Unnamed-code calculations with PBE supplied the bulk modulus, formation energy and elastic constant C11 of the 13 crystals that contain nickel tabulated below.

```
crystal         structure  bulk modulus (GPa)  formation energy (eV/atom)  C11 (GPa)
TiNiSn       half-Heusler               124.7                      −0.537     220.36
NbNiMo2           Heusler               209.3                       0.212     229.07
BaLaNi2O6          P4/mmm               158.3                      −1.821     250.50
NiRu3               P-6m2               274.0                       0.060     495.32
FeNi4Ir2Ge         P4/mmm               216.7                      −0.116     381.22
InNi2Ag            P4/mmm               128.7                       0.018     188.67
TiNiSi       half-Heusler               157.4                      −0.767     264.85
MnCoNi6            P4/mmm               187.6                      −0.050     266.17
MnAlNiSi            F-43m               189.8                      −0.386     267.14
Ti2AlNi2P             R3m               143.1                      −0.686     248.92
NiSi                P2_13               180.2                      −0.402     213.95
Zr12MnNiTe4         P-62m               113.8                      −0.556     188.49
AlNi2O4            spinel               197.9                      −1.469     222.71
```

- In this set the bulk modulus is highest for NiRu3 (274.0 GPa) and lowest for Zr12MnNiTe4 (113.8 GPa).
- Crystals with a higher elastic constant C11 tend to have a higher bulk modulus as well.
- Compared with AlNi2O4, TiNiSi has a higher elastic constant C11, 264.85 GPa against 222.71 GPa. Even so, its bulk modulus of 157.4 GPa is lower than that of AlNi2O4, 197.9 GPa.
- The 3 crystals that contain titanium have a mean bulk modulus of 141.7 GPa. The others average 185.6 GPa.
- TiNiSn and AlNi2O4 have nearly the same elastic constant C11, 220.36 GPa and 222.71 GPa, but clearly different bulk moduli, 124.7 GPa and 197.9 GPa.